We calculated the density, Young's modulus and bulk modulus for 15 crystals of space group Cm that contain selenium using PET-OMat-S in UPET 0.3.1, and the results are gathered in the table.

| crystal | density (g/cm³) | Young's modulus (GPa) | bulk modulus (GPa) |
|---|---|---|---|
| Ru3Te5Se | 8.05 | 117 | 91.1 |
| Zn4Be2Se3S3 | 4.29 | 91 | 67.0 |
| ZnBe2CdTeSe3 | 5.06 | 75 | 55.6 |
| ZnBe2CdTe3Se | 5.29 | 70 | 49.3 |
| Fe3Ni3Se4 | 6.59 | 66 | 81.3 |
| Al2GaCd3As3Se3 | 4.84 | 66 | 52.2 |
| MgZn2CdSe2S2 | 4.21 | 58 | 54.6 |
| MgCd3Se2S2 | 4.46 | 44 | 48.7 |
| Cd3TeSeS | 5.22 | 41 | 43.4 |
| Cu2AuAsSeS3 | 5.72 | 41 | 63.9 |
| Pb4Se5S3 | 6.32 | 36 | 28.5 |
| Cd2Hg3Te4Se | 6.65 | 36 | 34.1 |
| Zn3PbTe2SeS | 5.66 | 35 | 36.1 |
| CaCu2SnSe3S | 4.54 | 34 | 48.9 |
| BiSb3Te4Se2 | 6.13 | 21 | 12.5 |

Of all entries, Ru3Te5Se has the highest bulk modulus (91.1 GPa) and BiSb3Te4Se2 has the lowest bulk modulus (12.5 GPa). There is a general tendency for a higher Young's modulus to go with a higher bulk modulus. Do not expect it to hold for every pair. Compare ZnBe2CdTe3Se with Cu2AuAsSeS3. The Young's modulus is 70 GPa for ZnBe2CdTe3Se and 41 GPa for Cu2AuAsSeS3, so ZnBe2CdTe3Se has the higher Young's modulus. Even so, its bulk modulus is lower: 49.3 GPa against 63.9 GPa.